### Overview of mean nearest-neighbour distance and surface energy for films with (0001) faces

For 12 films with (0001) faces we calculated the mean nearest-neighbour distance and surface energy with SevenNet-0 in SevenNet 0.13.0, and the results are in the table below.

```
crystal       crystal structure    film  mean nearest-neighbour distance (Å)  surface energy (J/m²)
Ru3Re(0001)            P6_3/mmc   8.6 Å                               2.5761                   2.56
Re(0001)               P6_3/mmc   6.7 Å                               2.7081                   2.30
Ni(0001)                    hcp   8.2 Å                               2.4695                   1.69
CoNi2(0001)           CdI2 type   6.0 Å                               2.4624                   1.60
Ag(0001)                    hcp   9.6 Å                               2.9298                   0.73
Co(0001)                    hcp  14.1 Å                               2.4733                   1.84
Al3Pd2(0001)              P-3m1   5.2 Å                               2.5788                   1.24
Na(0001)                    hcp  12.4 Å                               3.7059                   0.10
ZnSnO3(0001)                R-3   9.5 Å                               2.0016                   0.32
TaSi2(0001)              P6_422   6.6 Å                               2.5844                   1.65
Ga3Ni2(0001)              P-3m1   4.9 Å                               2.4977                   1.10
HfNi3(0001)                R-3m  19.0 Å                               2.5380                   1.80
```

For these crystals, knowing the surface energy tells you little about the mean nearest-neighbour distance. In terms of mean nearest-neighbour distance, ZnSnO3(0001) sits at the low end with 2.0016 Å and Na(0001) at the high end with 3.7059 Å.